For 15 crystals of space group I-42d, the following table gives the transverse speed of sound, elastic constant C44 and density as calculated with WC in SIESTA.

```
crystal  transverse speed of sound (km/s)  C44 (GPa)  density (g/cm³)
AgInTe2                              1.50       19.3              5.9
AlAgTe2                              1.70       20.3              5.4
InAgS2                               1.70       20.4              4.9
GaAgTe2                              1.62       20.7              5.9
CdSnSb2                              1.76       23.1              5.7
ZnSnSb2                              2.02       29.1              5.6
MgSnAs2                              2.19       29.5              4.3
InAlSb2                              2.24       32.1              5.0
GaCuSe2                              2.15       34.5              5.5
MgGeAs2                              2.42       34.5              4.1
GaCuTe2                              2.09       35.1              5.8
MgSiAs2                              2.74       40.3              3.5
AlInAs2                              2.63       43.2              4.7
ZnGeAs2                              2.73       50.9              5.2
ZnSiAs2                              3.07       57.7              4.7
```

The series MgSiAs2 3.5 g/cm³, MgGeAs2 4.1 g/cm³, MgSnAs2 4.3 g/cm³ replaces one element by the next one down its group, and the density increases at every step. On the whole, the transverse speed of sound falls as the density rises, with some exceptions. GaCuSe2 and InAgS2 go against this tendency: GaCuSe2 has the higher density (5.5 g/cm³ against 4.9 g/cm³), yet its transverse speed of sound is higher (2.15 km/s against 1.70 km/s). Averaged over the 3 crystals that contain magnesium, the density is 4.0 g/cm³, compared with 5.4 g/cm³ for the rest.